Calculated surface energy and mean nearest-neighbour distance for 9 films with (010) faces that contain molybdenum follow. Method: PET-OMat-S, program: UPET.

| crystal | crystal structure | film | surface energy (J/m²) | mean nearest-neighbour distance (Å) |
|---|---|---|---|---|
| WMoSi4(010) | Cmmm | 15.7 Å | 2.2 | 2.574 |
| W2Mo3(010) | Fmmm | 8.9 Å | 2.9 | 2.665 |
| TiAl6Mo(010) | C2/m | 9.5 Å | 1.7 | 2.661 |
| TiTaNbMo3(010) | Cmm2 | 9.1 Å | 2.3 | 2.711 |
| AlWMo2N4(010) | Cm | 7.7 Å | 1.2 | 1.919 |
| AgMo(010) | P2_1/m | 12.3 Å | 1.7 | 2.575 |
| WMo2C3(010) | Cm | 5.8 Å | 3.5 | 2.085 |
| Ti3MoN2(010) | Imm2 | 6.2 Å | 1.8 | 2.011 |
| HfMoSi(010) | Pnma | 6.9 Å | 2.6 | 2.572 |

Of all entries, WMo2C3(010) shows the highest surface energy (3.5 J/m²) and AlWMo2N4(010) the lowest (1.2 J/m²). In this set, mean nearest-neighbour distance does not follow surface energy in any clear way.